# Mean nearest-neighbour distance and ionisation energy calculated for films with (001) faces that contain oxygen

The table contains 10 films with (001) faces that contain oxygen together with their mean nearest-neighbour distance and ionisation energy, which were calculated with PBE in GPAW.

| crystal | crystal structure | film | mean nearest-neighbour distance (Å) | ionisation energy (eV) |
|---|---|---|---|---|
| AlPO4(001) | P2_1 | 13.5 Å | 1.5842 | 7.825 |
| HfGeO4(001) | I4_1/a | 7.9 Å | 1.8583 | 7.525 |
| MgGeO3(001) | C2/c | 10.3 Å | 1.8178 | 6.626 |
| ZrO2(001) | I4_1/amd | 16.2 Å | 2.0779 | 5.939 |
| HfO2(001) | I4_1/amd | 10.6 Å | 2.0785 | 5.915 |
| SrSnO3(001) | Pnma | 8.7 Å | 2.1311 | 5.860 |
| MgO(001) | rock salt | 12.7 Å | 2.1201 | 5.231 |
| V2Sn3O10(001) | – | 8 Å, V at the surface | 1.9187 | 5.180 |
| ZnO(001) | rock salt | 6.5 Å | 2.1447 | 5.170 |
| Sr3Mn2O5(001) | – | 13 Å, Mn at the surface | 2.2951 | 4.986 |

The highest ionisation energy in the table was found for AlPO4(001), at 7.825 eV, while the lowest ionisation energy was that of Sr3Mn2O5(001), at 4.986 eV. Crystals with a larger mean nearest-neighbour distance tended to have a lower ionisation energy. The trend was broken by HfO2(001) and V2Sn3O10(001): although the mean nearest-neighbour distance of HfO2(001) (2.0785 Å) was larger than that of V2Sn3O10(001) (1.9187 Å), its ionisation energy (5.915 eV) was higher than that of V2Sn3O10(001) (5.180 eV).